Calculated density of states near the Fermi level, formation energy, band gap and mean nearest-neighbour distance of crystals that contain zinc

This table gives density of states near the Fermi level, formation energy, band gap and mean nearest-neighbour distance for 11 crystals that contain zinc, all values calculated with r2SCAN in VASP 6.6.1.

| crystal | DOS within 0.2 eV of the Fermi level (states/eV per atom) | formation energy (eV/atom) | band gap (eV) | mean nearest-neighbour distance (Å) |
|---|---|---|---|---|
| Sc3Zn (Cu3Au type) | 1.25 | -0.12 | 0.000 | 3.1079 |
| Zn3Ag3Sn2 (Pmm2) | 0.27 | 0.11 | 0.000 | 2.7959 |
| Mg2ZnTeSe2 (P-3m1) | 0.05 | -0.94 | 0.000 | 2.7630 |
| MgZn2 (cubic Laves) | 0.21 | -0.15 | 0.000 | 2.7185 |
| Y2Mg3Zn5 (Amm2) | 0.49 | -0.17 | 0.000 | 2.6687 |
| ZnSe (NiAs type) | 0.08 | -0.51 | 0.000 | 2.6679 |
| SrZnAl2As (P3m1) | 0.24 | -0.38 | 0.000 | 2.6559 |
| NaZn2Ge2 (I4/mmm) | 0.19 | -0.13 | 0.000 | 2.6398 |
| Zn2PBr (R-3m) | 0.14 | -0.38 | 0.000 | 2.5768 |
| ScZn3B (Pm-3m) | 0.59 | 0.21 | 0.000 | 2.2639 |
| Mg2ZnGeO4 (P4/mmm) | 0.05 | -1.93 | 0.000 | 2.1903 |

A higher formation energy tends to go with a higher density of states near the Fermi level. The tendency does not hold for NaZn2Ge2 and Y2Mg3Zn5: the formation energy of NaZn2Ge2 is higher (-0.13 eV/atom against -0.17 eV/atom), while its density of states near the Fermi level is lower (0.19 states/eV per atom against 0.49 states/eV per atom). Mg2ZnGeO4 has the lowest formation energy (-1.93 eV/atom), and ScZn3B the highest (0.21 eV/atom).